## Computed Young's modulus and elastic constant C44 of crystals that contain cadmium

Here are Young's modulus and elastic constant C44 for 13 crystals that contain cadmium. The calculations used PBEsol and were carried out in Quantum ESPRESSO 7.5.

| crystal | Young's modulus (GPa) | C44 (GPa) |
|---|---|---|
| CdHgO2 (R-3m) | 36 | 1.5 |
| InCd3 (Cu3Au type) | 18 | 1.5 |
| CdO (P4_2/mnm) | 38 | 13.9 |
| Cd2Pt (antifluorite) | 45 | 15.8 |
| InCdAsS (R3m) | 59 | 18.8 |
| CdHg4Te5 (I-4m2) | 37 | 20.0 |
| HgCdSe2 (P-4m2) | 40 | 21.9 |
| ZnCd3Te4 (P-43m) | 43 | 21.9 |
| Cd2C (antifluorite) | 100 | 23.4 |
| Cd2HgSeS2 (I-4m2) | 44 | 23.4 |
| ZnCd3S4 (P-43m) | 56 | 29.9 |
| Nb2Cd2O7 (Fd-3m) | 207 | 84.2 |
| ZnGa4CdO8 (F-43m) | 172 | 90.4 |

For the 4 crystals that contain oxygen, the elastic constant C44 averages 47.5 GPa. For all others it averages 19.6 GPa. Where the elastic constant C44 is higher, the Young's modulus is usually higher too. HgCdSe2 and Cd2Pt run against this tendency. The elastic constant C44 of HgCdSe2 is higher, at 21.9 GPa against 15.8 GPa. Yet its Young's modulus is lower, at 40 GPa against 45 GPa.

Some crystals in this set exist only on paper. Calculations of this kind cannot tell which ones can be made.